Computed gap between filled and empty levels and defect formation energy for point defects in crystals that contain hafnium

The following table holds calculated gap between filled and empty levels and defect formation energy for 8 point defects in crystals that contain hafnium. GPAW 26.7.0 was used with r2SCAN for all of them.

<table>
<tr><th>crystal</th><th>crystal structure</th><th>defect</th><th>gap between filled and empty levels (eV)</th><th>defect formation energy (eV)</th></tr>
<tr><td>ZrHfGe2O8</td><td>I-4</td><td>O vacancy (site 2 of 2), cell of 23 atoms</td><td>3.13</td><td>4.3</td></tr>
<tr><td>Hf2N2O</td><td>I4/mmm</td><td>N interstitial, cell of 26 atoms</td><td>1.19</td><td>2.9</td></tr>
<tr><td>HfTi2VO8</td><td>Pm</td><td>O vacancy (site 6 of 8), cell of 23 atoms</td><td>0.62</td><td>6.0</td></tr>
<tr><td>HfPdSi</td><td>Pnma</td><td>Hf vacancy, cell of 23 atoms</td><td>0.00</td><td>4.0</td></tr>
<tr><td>SrHfSb2Te2</td><td>P4mm</td><td>Te-on-Sb antisite, cell of 24 atoms</td><td>0.00</td><td>0.0</td></tr>
<tr><td>Hf3Si3P8</td><td>C2</td><td>Hf-on-Si antisite (6-fold site), cell of 28 atoms</td><td>0.00</td><td>-2.7</td></tr>
<tr><td>HfPtSi</td><td>Pnma</td><td>Hf vacancy, cell of 23 atoms</td><td>0.00</td><td>3.5</td></tr>
<tr><td>Zr3HfO8</td><td>I-42m</td><td>Zr vacancy (8-fold site), cell of 23 atoms</td><td>0.00</td><td>18.7</td></tr>
</table>

Sort the crystals by gap between filled and empty levels. The defect formation energy then follows no clear trend. The Zr vacancy in Zr3HfO8 has the highest defect formation energy, with 18.7 eV. The Hf-on-Si antisite in Hf3Si3P8 has the lowest, with -2.7 eV. The mean defect formation energy is 8.0 eV for the 4 crystals that contain oxygen. It is 1.2 eV for the others.

Each defect is neutral. Its energy assumes that atoms are exchanged with the pure elements.